### Maximum gap near the Fermi level and maximum atomic spin moment in point defects in crystals that contain oxygen

I ran LDA calculations in GPAW on 10 point defects in crystals that contain oxygen to get their maximum gap near the Fermi level and maximum atomic spin moment. The table gives the results. The geometries come from an earlier relaxation with PBEsol.

```
crystal    crystal structure                            defect  max. gap near the Fermi level (eV)  max. spin moment of an atom (μB)
YScTa2O8                  P2         W-doped, cell of 24 atoms                                 3.3                             0.587
NaNO3                   R-3c                            25% Si                                 2.5                             0.174
ZrHf3O8                 Amm2         F-doped, cell of 24 atoms                                 4.1                             0.230
LaNbO4                I4_1/a      La vacancy, cell of 23 atoms                                 3.7                             0.272
Zr2HfTiO8                 Pm  H interstitial, cell of 25 atoms                                 3.4                             0.401
AlGaO3                   R32        Pb-doped, cell of 40 atoms                                 2.0                             0.224
HfO2                P4_2/nmc      Hf vacancy, cell of 23 atoms                                 3.5                             0.383
BaTiO3                  Amm2                            25% Cd                                 2.5                             0.006
SiO2                      P1                          12.5% Bi                                 4.2                             0.186
GeC3O8                    C2        Ga-doped, cell of 24 atoms                                 4.2                             0.101
```

As far as I can tell, the maximum gap near the Fermi level and the maximum atomic spin moment vary independently in this table. Of all entries, W-doped YScTa2O8 comes out with the largest maximum atomic spin moment (0.587 μB), while BaTiO3 with 25% Cd has the smallest (0.006 μB).